For 7 crystals that contain sulfur, the table reports the band gap and effective electron mass. These are calculated values: GPAW was used with PBEsol+D3(BJ) throughout. The geometries were not relaxed with the method used for the values here, but with HSE06. The mean atomic mass in the table is not a result of the calculations. It follows directly from the chemical formula.

| crystal | structure | mean atomic mass (u) | band gap (eV) | electron mass (mₑ) |
|---|---|---|---|---|
| SrAlGaS4 | P4/nbm | 44.7 | 2.55 | 0.4 |
| SnS2 | I-42d | 60.9 | 1.97 | 0.4 |
| MgCdS2 | P3m1 | 50.2 | 1.81 | 0.2 |
| SnSeS | I2_12_12_1 | 76.6 | 1.64 | 0.3 |
| SnSeS | Pc | 76.6 | 1.61 | 0.3 |
| AgHgSCl | Pmma | 94.0 | 1.31 | 0.3 |
| CdAg2SiSe2S2 | C2 | 72.3 | 0.55 | 0.1 |

Looking at the band gap and the mean atomic mass side by side, one tends to fall as the other rises. Not every pair follows the trend. SnSeS (I2_12_12_1), whose band gap is larger than that of CdAg2SiSe2S2 (1.64 eV versus 0.55 eV), has a mean atomic mass of 76.6 u, which is higher than the 72.3 u found for CdAg2SiSe2S2.